The table lists mean nearest-neighbour distance and layer spacing for 10 sheets that contain selenium. I calculated all values with PET-OMat-S+D3(BJ) in UPET 0.3.1.

```
crystal                            form  mean nearest-neighbour distance (Å)  layer spacing (Å)
InSe         parallel, Se over a hollow                                2.664             8.2985
In2SeS                         4 layers                                2.600             8.1019
Ga5InSe4S2                     2 layers                                2.425             7.9500
TiSe2              parallel, Se over Se                                2.565             6.7014
SnSe2                          5 layers                                2.732             6.0196
GeSn2Se5S                      3 layers                                2.605             6.0134
Hf2Sn2Se5S3                    2 layers                                2.619             6.0129
SnSeS                          3 layers                                2.643             5.9269
ZrSnSe2S2                      3 layers                                2.597             5.9139
Zr2Hf3SeS9                     2 layers                                2.550             5.7874
```

InSe has the largest layer spacing in the table, 8.2985 Å. Zr2Hf3SeS9 has the smallest, 5.7874 Å. In this table the layer spacing does not follow the mean nearest-neighbour distance in any clear way.